We start from a table of 13 crystals that contain lithium. The columns give the band gaps, which were obtained from PBE+D3(BJ) calculations run in GPAW 26.7.0. All crystal structures were first relaxed with PBE, and the calculations were then done on those structures. The mean atomic mass needs no calculation of the electronic structure. The formula is enough to give it.

| crystal | mean atomic mass (u) | band gap (eV) |
|---|---|---|
| Li2AgSb (Cmcm) | 60.9 | 0.214 |
| CaLi2Ag3 (P-3m1) | 62.9 | 0.000 |
| Na2LiAg2F5 (Imm2) | 36.4 | 0.837 |
| LiZnSb (P6_3mc) | 64.7 | 0.411 |
| Li3Ag2F5 (Immm) | 33.2 | 1.255 |
| Li2GeS3 (Cc) | 30.4 | 2.392 |
| Li3Mg2 (C2/m) | 13.9 | 0.000 |
| Cs2LiLaCl6 (P4/mmm) | 62.4 | 3.018 |
| LiAg (CsCl type) | 57.4 | 0.000 |
| LiAl3 (Cu3Au type) | 22.0 | 0.000 |
| LiZnP (half-Heusler) | 34.4 | 1.331 |
| LiH (rock salt) | 4.0 | 2.896 |
| Li2AgBr3 (C2/m) | 60.2 | 2.553 |

In this set of crystals, knowing the band gap tells us little about the mean atomic mass.